Calculated change in volume per atom and gap between filled and empty levels of point defects in crystals that contain oxygen

The 9 point defects in crystals that contain oxygen in the table below were treated with B3LYP in the unnamed plane-wave code, and their calculated change in volume per atom and gap between filled and empty levels are listed.

| crystal | crystal structure | defect | change in volume (%) | gap between filled and empty levels (eV) |
|---|---|---|---|---|
| Sr2GeO4 | Ama2 | Ba-doped, cell of 28 atoms | 1.9 | 5.264 |
| Al4Bi2O9 | Pbam | S-doped, cell of 30 atoms | 4.5 | 4.045 |
| GaInO3 | P6_3/mmc | 12.5% Al | -0.8 | 3.481 |
| In2Ge2O7 | Fd-3m | Si-doped, cell of 44 atoms | -1.2 | 3.131 |
| SnO2 | Pa-3 | Ge-doped, cell of 48 atoms | -1.4 | 2.533 |
| TiO2 | Pnma | In-doped, cell of 24 atoms | 5.5 | 1.754 |
| Ca3SiO | Imma | 8.33% S | 3.0 | 1.340 |
| SrSc2O4 | Cmcm | Pb-doped, cell of 42 atoms | 2.4 | 1.306 |
| MgGeO3 | R-3 | Na-doped, cell of 40 atoms | 1.7 | 0.000 |

In-doped TiO2 shows the largest change in volume per atom (5.5 %) and Ge-doped SnO2 the smallest (-1.4 %). Within this set, the change in volume per atom does not vary with the gap between filled and empty levels in any systematic way.